Table of densities for crystals that contain tantalum

Using VASP, the densities of the 14 crystals that contain tantalum collected in this table were computed with r2SCAN. Mean atomic masses were obtained from the formulas and are not outputs of the calculations.

\begin{tabular}{lrrr}
\hline
crystal & structure & density (g/cm³) & mean atomic mass (u) \\
\hline
TaNbW2 & F-43m & 15.86 & 160.4 \\
TaN & I4\_1md & 14.96 & 97.5 \\
Ta6C5 & C2/m & 14.39 & 104.2 \\
HfTa2MoC4 & R3m & 12.66 & 85.5 \\
Ta2Nb3N5 & Cm & 10.88 & 71.1 \\
TiTaNb2Cu4 & P4mm & 9.35 & 83.6 \\
Hf2TaVSi4 & Pmmm & 9.24 & 87.7 \\
Ta2ZnO6 & P4\_2/mnm & 8.38 & 58.1 \\
TaBi2SbO8 & Pmmm & 8.25 & 70.7 \\
TaNb5As3P3 & Cm & 7.98 & 80.3 \\
TaV4Si3 & I4/mcm & 7.14 & 58.6 \\
Na2TaNbO6 & C2 & 5.14 & 41.6 \\
K2TaBr6 & Fm-3m & 4.27 & 82.1 \\
Ta3VS10 & Amm2 & 3.91 & 65.3 \\
\hline
\end{tabular}

Crystals with a higher mean atomic mass tend to have a higher density as well. Compared with Ta2ZnO6, K2TaBr6 has a higher mean atomic mass (82.1 u vs. 58.1 u) and still a lower density (4.27 g/cm³ vs. 8.38 g/cm³), contrary to the trend.

Although its atoms are heavier, K2TaBr6 is the less dense of the two, because they take up more room, with a volume per atom of 31.930 Å³ against 11.524 Å³ for Ta2ZnO6. Density is the mean atomic mass divided by the volume per atom, and here the difference in volume outweighs the difference in mass. Among these crystals, TaNbW2 has the highest density, 15.86 g/cm³, and Ta3VS10 the lowest density, 3.91 g/cm³.